Films that contain boron: surface energy and mean nearest-neighbour distance

This section reports calculated surface energy and mean nearest-neighbour distance for 17 films that contain boron. All values come from PET-OMat-S calculations carried out in UPET.

\begin{tabular}{lrrrr}
\hline
crystal & crystal structure & film & surface energy (J/m²) & mean nearest-neighbour distance (Å) \\
\hline
AlB2P3(11-20) & P3m1 & 8.5 Å & 0.884 & 2.01 \\
ThWB4(010) & Cmmm & 14.4 Å & 2.042 & 2.05 \\
MoB4(110) & Immm & 7.6 Å & 1.860 & 1.82 \\
Al2B3P5(010) & Cm & 3.4 Å & 0.733 & 1.97 \\
BAsO4(100) & I-4 & 9.0 Å & 1.332 & 1.52 \\
CoB(001) & Pnma & 3.9 Å & 2.858 & 1.87 \\
LaB5P(110) & P4mm & 5.9 Å & 2.029 & 1.85 \\
FeB(001) & Cmcm & 8.9 Å & 3.033 & 1.94 \\
Ta2B(001) & Pbcn & 8.4 Å & 2.969 & 2.23 \\
MoB2(11-20) & R-3m & 9.1 Å & 3.032 & 1.91 \\
InB3Sb2P2(11-20) & R3m & 5.6 Å & 0.690 & 2.12 \\
Mg3BN3(110) & P4/mmm & 4.4 Å & 0.687 & 1.76 \\
GaInBP3(11-20) & P3m1 & 3.7 Å & 0.252 & 2.14 \\
In2BSb2P(11-20) & P3m1 & 6.3 Å & 0.263 & 2.36 \\
InBP2(11-20) & R3m & 3.7 Å & 0.135 & 2.04 \\
RuB2(100) & Pmmn & 10.0 Å & 2.386 & 1.89 \\
Sc2BC2(110) & I4/mmm & 4.7 Å & 1.161 & 1.78 \\
\hline
\end{tabular}

In this table the mean nearest-neighbour distance and the surface energy vary without any obvious connection to one another. At 2.36 Å, the mean nearest-neighbour distance of In2BSb2P(11-20) exceeds that of every other entry, and at 1.52 Å, the mean nearest-neighbour distance of BAsO4(100) is below all the rest.